### Computed values of Young's modulus, heat capacity at 300 K and elastic constant C13 for crystals of space group R-3c

The table below lists the Young's modulus, heat capacity at 300 K and elastic constant C13 of 14 crystals of space group R-3c. All values were calculated with PET-OMAD-S using UPET.

| crystal | Young's modulus (GPa) | isobaric heat capacity at 300 K (J/(K·mol of atoms)) | C13 (GPa) |
|---|---|---|---|
| Ga2Se3 | 45.2 | 24 | 44.73 |
| In2S3 | 66.0 | 23 | 52.38 |
| Al2Se3 | 102.7 | 23 | 47.38 |
| Ga2S3 | 78.1 | 23 | 54.27 |
| AlCl3 | 79.6 | 23 | 28.60 |
| LuBSe3 | 57.9 | 22 | 42.56 |
| Al2S3 | 135.5 | 22 | 59.05 |
| AlF3 | 114.0 | 19 | 26.28 |
| Ga2O3 | 242.3 | 19 | 127.84 |
| Rh2O3 | 267.3 | 18 | 200.13 |
| NaNO3 | 38.9 | 18 | 17.33 |
| LuBO3 | 85.0 | 18 | 88.26 |
| ScBO3 | 200.6 | 16 | 110.23 |
| GaBO3 | 266.4 | 16 | 95.45 |

The elastic constant C13 ranges from 17.33 GPa for NaNO3 to 200.13 GPa for Rh2O3. In general, a higher elastic constant C13 is accompanied by a higher Young's modulus, although the relation is not strict. An exception is provided by In2S3 and AlF3. The elastic constant C13 is higher for In2S3, at 52.38 GPa compared with 26.28 GPa, yet the Young's modulus of In2S3 is lower, at 66.0 GPa compared with 114.0 GPa.